The density and volume per atom in this table come from PBE calculations in VASP 6.6.1 and cover 13 crystals that contain oxygen. Mean atomic masses are not from the calculations but from the formulas.

```
crystal         structure  density (g/cm³)  volume per atom (Å³)  mean atomic mass (u)
Zn2BeO3            Cmc2_1            5.075                 10.24                    31
Zn2BeO3              P4mm            4.035                 12.88                    31
Al3O2              P4/mmm            2.225                 16.86                    23
BaFeO3   cubic perovskite            6.387                 12.54                    48
MgZn5O6              P3m1            5.011                 12.35                    37
Nb5O                F-43m            7.259                 18.32                    80
Si8O15               Pmm2            4.019                  8.35                    20
SmO2            CdI2 type            6.246                 16.16                    61
TiO2               P4_2nm            4.120                 10.73                    27
Mg2O5              I4/mmm            2.324                 13.13                    18
PbO              P6_3/mmc            8.909                 20.80                   112
Ti3BiO3             P-6m2            5.224                 18.19                    57
BeCd3O4             P-43m            6.202                 13.73                    51
```

The largest volume per atom in the table belongs to PbO (20.80 Å³), the smallest to Si8O15 (8.35 Å³). On the whole, mean atomic mass rises with volume per atom in this table, with some exceptions. One case against the trend: for Al3O2 the volume per atom is 16.86 Å³ and the mean atomic mass is 23 u, for BaFeO3 the volume per atom is 12.54 Å³ and the mean atomic mass is 48 u. The larger volume per atom here comes with the lower mean atomic mass.